This table lists 16 sheets that contain silicon together with their mean nearest-neighbour distance and band gap, each computed with PBE as implemented in the unnamed code.

```
crystal      mean nearest-neighbour distance (Å)  band gap (eV)
HfSiGeSnTe8                               2.7450            0.0
FeAu2SiS4                                 2.2371            0.3
SiF4                                      1.6779            6.8
ZnAu2SiS4                                 2.2358            1.7
Au2HgSiS4                                 2.2554            1.0
HfVSiGeTe8                                2.6933            0.4
MgSiTe3                                   2.7866            0.0
SiS2                                      2.1455            3.4
HfTiSi2Te8                                2.6872            0.6
Si4SeS7                                   2.1594            3.2
HfTiSiGeTe8                               2.7134            0.6
MgAu2SiS4                                 2.2446            2.0
Si2Se3S                                   2.2271            2.8
SiSnSe2S2                                 2.4524            0.2
MgSiS3                                    2.3756            0.0
SiSe2                                     2.2983            2.7
```

The 5 crystals that contain tellurium have a mean band gap of 0.3 eV, compared with 2.2 eV for the remainder. The band gap and the mean nearest-neighbour distance broadly move in opposite directions: where the former is larger, the latter is usually smaller. Comparing HfTiSiGeTe8 with MgSiS3 illustrates a departure from the trend. With a band gap of 0.6 eV against 0.0 eV, HfTiSiGeTe8 might be expected to follow the pattern, yet its mean nearest-neighbour distance of 2.7134 Å is larger than the 2.3756 Å found for MgSiS3.